**Films that contain sodium: minimum direct gap, ionisation energy and electron affinity**

For 6 films that contain sodium, minimum direct gap, ionisation energy and electron affinity were calculated with PBE, using GPAW 26.7.0. The results are tabulated below. Geometry came from a prior r2SCAN relaxation.

```json
[
  {"crystal": "NaCNO(11-20)", "crystal structure": "R3m", "film": "3.5 Å", "minimum direct gap (eV)": 5.11, "ionisation energy (eV)": 6.5, "electron affinity (eV)": 1.53},
  {"crystal": "NaH(001)", "crystal structure": "rock salt", "film": "12.0 Å", "minimum direct gap (eV)": 4.04, "ionisation energy (eV)": 4.2, "electron affinity (eV)": 0.87},
  {"crystal": "NaNO2(110)", "crystal structure": "Imm2", "film": "12.1 Å", "minimum direct gap (eV)": 2.49, "ionisation energy (eV)": 5.7, "electron affinity (eV)": 3.20},
  {"crystal": "NaYS2(11-20)", "crystal structure": "R-3m", "film": "7.9 Å", "minimum direct gap (eV)": 2.44, "ionisation energy (eV)": 5.0, "electron affinity (eV)": 2.55},
  {"crystal": "NaIO4(001)", "crystal structure": "I4_1/a", "film": "14.7 Å", "minimum direct gap (eV)": 2.41, "ionisation energy (eV)": 8.2, "electron affinity (eV)": 5.79},
  {"crystal": "Na2PdC2(11-20)", "crystal structure": "P-3m1", "film": "8.9 Å", "minimum direct gap (eV)": 0.71, "ionisation energy (eV)": 3.7, "electron affinity (eV)": 3.02}
]
```

Electron affinity ranges from 0.87 eV for NaH(001) to 5.79 eV for NaIO4(001). In most pairs of crystals, the one with the larger minimum direct gap has the smaller electron affinity. NaCNO(11-20) and NaH(001) break the pattern. Minimum direct gap: 5.11 eV for NaCNO(11-20), 4.04 eV for NaH(001). Electron affinity: 1.53 eV for NaCNO(11-20), 0.87 eV for NaH(001), so the electron affinity of NaCNO(11-20) is larger. With minimum direct gap of 2.44 eV and 2.41 eV, NaYS2(11-20) and NaIO4(001) are near twins in that respect. In electron affinity they differ: 2.55 eV and 5.79 eV.